Calculations with PBEsol in VASP 6.6.1 supplied the volume per atom and density for the 10 crystals that contain fluorine listed here. The column for mean atomic mass stands apart from the others, since it is obtained from the formula alone.

```
crystal  structure  volume per atom (Å³)  density (g/cm³)  mean atomic mass (u)
WF2      CdI2 type                 11.86            10.35                    74
TaF3     ReO3 type                 16.94             5.83                    59
Rb2MoF6      Fm-3m                 17.81             3.95                    42
ZrF6         Fm-3m                 17.34             2.81                    29
MgGaF5          Pm                 13.27             3.38                    27
TiNF          Pmmn                 15.40             2.91                    27
NaHF2         C2/m                 11.97             2.15                    15
LiF      CsCl type                  7.99             2.69                    13
HF            Pnma                  9.09             1.83                    10
H4NF        I4/mmm                  4.69             2.19                     6
```

As a rule, though not without exceptions, the mean atomic mass rises with the volume per atom. The tendency does not hold everywhere. For ZrF6, the volume per atom is 17.34 Å³, above the 11.86 Å³ of WF2, but the mean atomic mass of ZrF6, 29 u, is lower than that of WF2, 74 u. Averaged over the 3 crystals that contain hydrogen, the volume per atom is 8.58 Å³. For the remainder, the average is 14.37 Å³. Similar volumes per atom of 11.86 Å³ and 11.97 Å³ conceal a clear difference in mean atomic mass between WF2 and NaHF2: 74 u compared with 15 u.